**Worked example: the formation energy and mean nearest-neighbour distance of crystals that contain scandium**

We begin with a table of 9 crystals that contain scandium. It shows the formation energy and mean nearest-neighbour distance of each crystal, calculated in SevenNet with SevenNet-0.

```
crystal,structure,formation energy (eV/atom),mean nearest-neighbour distance (Å)
Sc2GaIn3N6,P4mm,-0.517,2.2334
Sc2GaC,P6_3/mmc,-0.587,2.4809
ScFeS3,cubic perovskite,-0.671,2.3488
Sc3InN4,C2/c,-1.425,2.2512
ScSn2BiO6,Imm2,-1.623,2.0996
ScZnGaO4,R3m,-2.371,1.9905
Ba2ScTaO6,Fm-3m,-3.238,2.2147
YScAl2O6,P-3m1,-3.266,1.9358
La2ScAlO6,P-6m2,-3.327,2.0648
```

Of the crystals in the table, Sc2GaC has the largest mean nearest-neighbour distance, 2.4809 Å, and YScAl2O6 has the smallest, 1.9358 Å. In most cases, a crystal whose formation energy is higher also has a mean nearest-neighbour distance that is larger. The trend does not hold for Sc2GaIn3N6 and ScFeS3. Although the formation energy of Sc2GaIn3N6 is higher (−0.517 eV/atom compared with −0.671 eV/atom), its mean nearest-neighbour distance of 2.2334 Å is smaller than the 2.3488 Å of ScFeS3.